### Calculated refractive index and band gap of crystals of space group C2/m

We calculated the refractive index and band gap for 13 crystals of space group C2/m and collected the results in the table below. The method was r2SCAN, and the program was the unnamed code.

| crystal | long-wavelength refractive index | band gap (eV) |
|---|---|---|
| Na3Y2ScO6 | 1.8 | 4.9 |
| Si3SnO8 | 1.9 | 4.3 |
| LaMg2TaO6 | 2.0 | 3.7 |
| Ca2LaTaO6 | 2.0 | 3.9 |
| Lu2O3 | 2.0 | 4.4 |
| MgC2 | 2.0 | 2.8 |
| La2YCu3O6 | 2.1 | 2.8 |
| Y2InCu3O6 | 2.2 | 2.2 |
| Y2ScAg3O6 | 2.2 | 2.7 |
| Al2GaAg3O6 | 2.3 | 1.6 |
| TiO2 | 2.4 | 3.2 |
| Y2Si2Se7 | 2.6 | 0.9 |
| Ta2ZnCd3N6 | 3.2 | 1.4 |

Of all the crystals, Ta2ZnCd3N6 had the highest refractive index (3.2), while Na3Y2ScO6 had the lowest (1.8). Next we compared the band gap with the refractive index. Crystals with a larger band gap mostly had a lower refractive index, though not in every case. The trend breaks for TiO2 and Y2InCu3O6. Although the band gap of TiO2 is larger (3.2 eV, compared with 2.2 eV for Y2InCu3O6), the refractive index of TiO2 is higher (2.4, compared with 2.2).